### Density, transverse speed of sound and estimated Vickers hardness of crystals of space group Pm

Below are calculated density, transverse speed of sound and estimated Vickers hardness for 9 crystals of space group Pm. Method: PET-OMat-S, program: UPET.

| crystal | density (g/cm³) | transverse speed of sound (km/s) | estimated Vickers hardness (GPa) |
|---|---|---|---|
| AlGa3InSb5 | 5.1 | 2.20 | 3.73 |
| Al6Sb5P | 3.9 | 2.75 | 4.46 |
| AlGaInAs3 | 4.7 | 2.64 | 4.96 |
| Al2Ga4Sb3P3 | 4.3 | 2.79 | 5.10 |
| Al3Ga2In3As6P2 | 4.5 | 2.77 | 5.19 |
| Al4SbAs2P | 3.5 | 3.20 | 5.39 |
| Al2Ga4As3P3 | 4.0 | 3.26 | 6.52 |
| Al8GaInP10 | 2.8 | 4.06 | 6.87 |
| Si5Ge6Sn | 4.2 | 3.33 | 6.95 |

The density runs from 2.8 g/cm³ for Al8GaInP10 up to 5.1 g/cm³ for AlGa3InSb5. On the whole, density goes down as transverse speed of sound goes up: where the transverse speed of sound is higher, the density tends to be lower.

Al2Ga4Sb3P3 and Al6Sb5P go against this. Al2Ga4Sb3P3 has the higher transverse speed of sound of the two (2.79 km/s against 2.75 km/s), yet its density is higher: 4.3 g/cm³ against 3.9 g/cm³. Averaged over the 6 crystals that contain phosphorus, the density is 3.8 g/cm³. For the rest it is 4.7 g/cm³.